## Crystals of four elements: band gap, effective hole mass and density

For 6 crystals of four elements, the band gap, effective hole mass and density below were calculated with r2SCAN in the unnamed plane-wave code.

| crystal | band gap (eV) | hole mass (mₑ) | density (g/cm³) |
|---|---|---|---|
| ScTaPb2O6 (Fm-3m) | 3.071 | 0.5 | 9.095 |
| ScAl2B2N5 (R3m) | 2.761 | 0.7 | 3.383 |
| LiMg4B3N6 (Im-3m) | 1.935 | 1.1 | 2.520 |
| LaAl2BiO6 (I-42m) | 3.045 | 1.2 | 7.646 |
| TiNi4SiO8 (F-43m) | 2.284 | 1.5 | 5.314 |
| Zr2HfSiO8 (Pm) | 3.377 | 2.1 | 6.216 |

Where the band gap is larger, the density tends to be higher as well. The tendency does not hold for ScAl2B2N5 against TiNi4SiO8. With a band gap of 2.761 eV against 2.284 eV, ScAl2B2N5 still has a density of 3.383 g/cm³, which is lower than the 5.314 g/cm³ of TiNi4SiO8.